Crystals that contain arsenic: mean nearest-neighbour distance and density

We calculated the mean nearest-neighbour distance and density of 19 crystals that contain arsenic. The method was MACE-MPA-0, and the program was MACE. The mean atomic mass in the table comes from the formula alone. No calculation was needed for it.

```
crystal	mean nearest-neighbour distance (Å)	mean atomic mass (u)	density (g/cm³)
Rb6BiAs (P4/mmm)	3.78	99.6	3.9
In3SbAsP (Imm2)	2.68	95.4	5.2
GaTlAsP (Pmm2)	2.49	95.0	6.1
GaTlAsP (P222_1)	2.49	95.0	6.1
Ga5In3As8 (Cm)	2.52	80.8	5.2
AlIn2As3 (Cm)	2.55	80.2	4.9
AlGa2InSbAs3 (Pmm2)	2.54	78.5	5.0
Al3In2SbAs4 (Cm)	2.53	73.2	4.6
KBaFe4As4 (C2/m)	2.53	69.9	6.0
Al2Ga2InAs5 (Cm)	2.49	68.3	4.6
CoNiAs2 (P-3m1)	2.42	66.9	7.8
Ga4As3N (Cmmm)	2.37	64.7	6.2
KFeNiAs2 (I-4m2)	2.55	60.7	5.1
Ga2AsN (Pmn2_1)	2.10	57.1	5.5
Ga2BAsP2 (I-4m2)	2.23	47.9	4.4
Al7As6P (R3m)	2.45	47.8	3.5
Al2BiAsO6 (Pm)	1.88	43.4	6.0
Al2AsN (P3m1)	2.05	35.7	3.7
Al5AsP2N2 (Cm)	2.07	30.0	3.1
```

There is a tendency for mean atomic mass and mean nearest-neighbour distance to move in the same direction. Crystals with a higher mean atomic mass mostly show a larger mean nearest-neighbour distance. The trend does not hold for GaTlAsP (Pmm2) and KFeNiAs2. GaTlAsP (Pmm2) has a higher mean atomic mass than KFeNiAs2 (95.0 u and 60.7 u). Its mean nearest-neighbour distance of 2.49 Å is still smaller than the 2.55 Å of KFeNiAs2. Of all crystals listed, Rb6BiAs has the largest mean nearest-neighbour distance (3.78 Å). Al2BiAsO6 has the smallest mean nearest-neighbour distance (1.88 Å).